Minimum direct gaps of crystals that contain potassium

Calculated minimum direct gaps are given for 17 crystals that contain potassium. The calculations were done with PBE in GPAW 26.7.0. A separate method, PBEsol, was used earlier to relax the structures. The column of mean atomic mass comes from the formula, not from the calculations.

```
crystal                   minimum direct gap (eV)  mean atomic mass (u)
KF (rock salt)                                6.0                    29
K3NaS2O8 (P-3m1)                              5.7                    24
RbKCl2 (R-3m)                                 5.0                    49
K3ZnCl5 (I4/mcm)                              4.4                    40
KNaH2O2 (Pm)                                  3.0                    16
KLiTa2O6 (R3)                                 2.9                    50
K3GaO3 (C2/m)                                 2.9                    34
KHf2BiO6 (P4/mmm)                             2.8                    70
KTaO3 (cubic perovskite)                      2.8                    54
K2TeCl6 (Fm-3m)                               2.7                    46
KLiTaNbO6 (R3)                                2.7                    42
K2TaNbO6 (Pm)                                 2.2                    45
K2TaNbO6 (P4mm)                               1.7                    45
K5AgTe3 (P-62m)                               1.2                    76
KPt2S3 (R-3m)                                 1.2                    88
K2AuAs (Cmcm)                                 1.0                    88
KSr2AsI2 (P-6m2)                              1.0                    91
```

On the whole, the mean atomic mass is lower in crystals whose minimum direct gap is larger. The trend is not without exceptions. KHf2BiO6 is an exception. Its minimum direct gap is larger than that of K2TaNbO6 (P4mm) (2.8 eV against 1.7 eV). Yet its mean atomic mass, 70 u, is higher than that of K2TaNbO6 (P4mm), 45 u. A mean minimum direct gap of 4.0 eV is obtained for the 3 crystals that contain chlorine. The remaining crystals give 2.6 eV.